The values below are calculated, not measured. They give the density of states near the Fermi level and work function of 15 films that contain cobalt, from LDA runs in CP2K. The structures used here come from an earlier relaxation with PBEsol.

| crystal | crystal structure | film | DOS within 0.2 eV of the Fermi level (states/eV per atom) | work function (eV) |
|---|---|---|---|---|
| CoNiB2(100) | Pmn2_1 | 8.9 Å | 0.56 | 5.497 |
| Co2NiSi6(11-20) | P-3m1 | 7.5 Å | 0.54 | 5.168 |
| VCo2MoSi2(100) | Pmn2_1 | 3.5 Å | 1.22 | 4.922 |
| Co3Si(0001) | P6_3/mmc | 3.9 Å | 1.21 | 4.921 |
| VCo2Sn(110) | Heusler | 4.2 Å | 1.33 | 4.883 |
| Al3CoNi2(010) | P2_1/m | 4.0 Å | 0.83 | 4.820 |
| CoNiSiGe(100) | P2_1 | 13.5 Å | 0.44 | 4.764 |
| TiCoNiSi2(100) | I-4m2 | 5.4 Å | 1.17 | 4.705 |
| LaCo2P2(101) | I4/mmm | 3.5 Å | 0.95 | 4.667 |
| Mn5Al3Co10Sn2(110) | – | 10 Å, Sn at the surface | 0.86 | 4.657 |
| CaCo2As2(101) | I4/mmm | 7.4 Å | 0.63 | 4.615 |
| AlFe2Co(110) | – | 8 Å, Al at the surface | 0.95 | 4.554 |
| TiCoSi(10-10) | P-62m | 5.2 Å | 1.24 | 3.848 |
| LaAl4Co(001) | Pmma | 6.9 Å | 0.89 | 3.385 |
| LaCoSi(100) | P4/nmm | 6.0 Å | 0.89 | 3.126 |

We see no clear link between the density of states near the Fermi level and the work function in these data. The work function ranges from 3.126 eV for LaCoSi(100) to 5.497 eV for CoNiB2(100).